Band gaps of crystals of four elements

For this table we took 8 crystals of four elements and ran LDA calculations in Quantum ESPRESSO to get their band gaps. We did not relax the structures in these runs. That had been done beforehand with HSE06. Mean atomic mass was taken straight from the formula rather than from the calculations.

| crystal | mean atomic mass (u) | band gap (eV) |
|---|---|---|
| CdSiSbAs (I2_12_12_1) | 84 | 0.000 |
| Cd4HgTe4Se (R3m) | 124 | 0.000 |
| AlGaCu2Te4 (I-4) | 92 | 0.533 |
| Li2TaNbSe6 (R3) | 76 | 0.744 |
| SrTaNO2 (P4mm) | 63 | 1.163 |
| BaTiAl2O6 (R32) | 34 | 1.698 |
| AlHgNO (Pmma) | 64 | 1.834 |
| Sr2TaAlO6 (Fm-3m) | 48 | 3.635 |

We grouped together the 4 crystals that contain oxygen. Their band gap averaged 2.083 eV, while the other crystals averaged 0.319 eV. We saw mean atomic mass run against band gap in the main, so that a larger band gap usually went with a lower mean atomic mass. AlGaCu2Te4 and CdSiSbAs were among the cases that broke the trend. With 0.533 eV, AlGaCu2Te4 had a band gap that was larger than the 0.000 eV of CdSiSbAs, and still its mean atomic mass of 92 u was higher than the 84 u of CdSiSbAs.